We calculated density and mean nearest-neighbour distance for 7 crystals that contain boron. The runs used r2SCAN in VASP. Results are in the table. Note on the mass column: it is taken from the formula and was not calculated.

| crystal | structure | mean atomic mass (u) | density (g/cm³) | mean nearest-neighbour distance (Å) |
|---|---|---|---|---|
| GaBAsN | P3m1 | 42.4 | 5.503 | 1.806 |
| YB3O6 | Ibam | 21.7 | 3.681 | 1.476 |
| KNa2BN2 | I4/mmm | 20.7 | 2.271 | 1.978 |
| TaVB2 | Amm2 | 63.4 | 10.324 | 2.074 |
| AlB2AsP2 | I-4m2 | 30.9 | 3.400 | 2.090 |
| In2BSbAs2 | I-4m2 | 85.3 | 5.672 | 2.471 |
| YRu3B2 | P6/mmm | 69.0 | 8.742 | 2.327 |

The density of TaVB2 is the highest in the set (10.324 g/cm³). The density of KNa2BN2 is the lowest (2.271 g/cm³). The trend is positive. Crystals whose density is higher usually show a higher mean atomic mass. Compare TaVB2 and In2BSbAs2. Density: 10.324 g/cm³ and 5.672 g/cm³. Mean atomic mass: 63.4 u and 85.3 u. So TaVB2 has the higher density but the lower mean atomic mass. In2BSbAs2 is less dense than TaVB2 although its atoms are heavier. The reason is volume: 24.983 Å³ per atom for In2BSbAs2, against 10.194 Å³ for TaVB2. Density is mean atomic mass over volume per atom.